Table of birefringence and elastic constant C44 for crystals that contain hydrogen

The table lists the birefringence and elastic constant C44 of 9 crystals that contain hydrogen, calculated with PBE in Quantum ESPRESSO 7.5.

```
crystal  structure  birefringence, extraordinary less ordinary index  C44 (GPa)
LiH      rock salt                                            0.0000         48
NaH      rock salt                                            0.0000         22
RbLiH2      P4/mmm                                           −0.0436         12
KH       rock salt                                            0.0000         10
LiHF2         R-3m                                            0.1002         10
RbKH2       P4/mmm                                           −0.0024          9
RbH      rock salt                                            0.0000          8
CsRbH2      P4/mmm                                           −0.0062          7
NaHF2         R-3m                                            0.0748          6
```

The highest birefringence belongs to LiHF2 (0.1002) and the lowest to RbLiH2 (-0.0436). Across this table, the elastic constant C44 gives no clear guide to the birefringence. The mean birefringence is -0.0130 over the 4 crystals that contain rubidium and 0.0350 over the remainder.